Computed density, Poisson's ratio and elastic constant C33 of crystals that contain iodine

We computed density, Poisson's ratio and elastic constant C33 with MACE-MPA-0 in MACE 0.3.16 for 12 crystals that contain iodine, and the table gives the results.

| crystal | density (g/cm³) | Poisson's ratio | C33 (GPa) |
|---|---|---|---|
| K3I2Cl (P-3m1) | 2.74 | 0.277 | 19 |
| Li6I3N (P-3m1) | 3.55 | 0.238 | 60 |
| MgScSe2I (I-4m2) | 3.88 | 0.346 | 79 |
| CsIBr2 (R-3m) | 4.07 | 0.348 | 27 |
| Sc2PI3 (P4/mmm) | 4.56 | 0.243 | 125 |
| Cs2AuSbI6 (P4/mmm) | 4.93 | 0.299 | 13 |
| Cs2AuBiI6 (P4/mmm) | 5.04 | 0.297 | 13 |
| BaZrPI (R3m) | 5.42 | 0.271 | 63 |
| RbLuAsI (R3m) | 5.55 | 0.321 | 12 |
| NaYBiI (P4/mmm) | 5.65 | 0.286 | 55 |
| Ag2ICl (R-3m) | 6.13 | 0.423 | 44 |
| NaLuBiI (P4/mmm) | 7.02 | 0.273 | 61 |

Looking at the density, NaLuBiI sits at the top with 7.02 g/cm³, while K3I2Cl is at the bottom with 2.74 g/cm³. Knowing the Poisson's ratio of a crystal here tells you little about its density. The Poisson's ratio hardly separates K3I2Cl (0.277) from NaLuBiI (0.273), while the density does: 2.74 g/cm³ for K3I2Cl, 7.02 g/cm³ for NaLuBiI.